Crystals that contain nickel and their maximum zone-centre phonon frequency without LO shift, minimum optical phonon frequency, bulk modulus and density

UPET was used with PET-OMat-S for all entries. The table holds maximum zone-centre phonon frequency without LO shift, minimum optical phonon frequency, bulk modulus and density. It covers 9 crystals that contain nickel.

| crystal | structure | max. phonon at Γ, no LO shift (cm⁻¹) | min. optical phonon at Γ (cm⁻¹) | bulk modulus (GPa) | density (g/cm³) |
|---|---|---|---|---|---|
| NiPt3Si4 | Pm | 426 | 41.43 | 170.11 | 10.8 |
| NiPdSn8 | C222 | 169 | 44.40 | 48.54 | 7.6 |
| LaGaNi2Si | I4mm | 336 | 68.30 | 101.18 | 6.9 |
| Ni4Pd | Immm | 256 | 106.77 | 191.94 | 9.6 |
| Ni5S8 | C2/m | 359 | 118.08 | 65.91 | 4.6 |
| Mn6AlNiC2 | P4/mmm | 732 | 121.00 | 108.54 | 6.6 |
| Al4CoNi2Ir | Pmmm | 420 | 127.24 | 174.53 | 8.0 |
| NbCoNiIr | Pmmm | 240 | 143.13 | 234.03 | 12.5 |
| CrNi5 | Cmmm | 286 | 177.33 | 190.99 | 8.8 |

Compare the density with the bulk modulus. Crystals with a higher density mostly have a higher bulk modulus too. This is a tendency, not a rule. An exception is NiPt3Si4 compared with CrNi5. Its density is higher: 10.8 g/cm³ versus 8.8 g/cm³. Its bulk modulus is lower: 170.11 GPa versus 190.99 GPa. NiPdSn8 and Mn6AlNiC2 break the tendency too. NiPdSn8 has the higher density, with 7.6 g/cm³ against 6.6 g/cm³. Yet its bulk modulus is lower. It is 48.54 GPa, against 108.54 GPa for Mn6AlNiC2. NbCoNiIr has the highest bulk modulus in the table, at 234.03 GPa. NiPdSn8 has the lowest, at 48.54 GPa.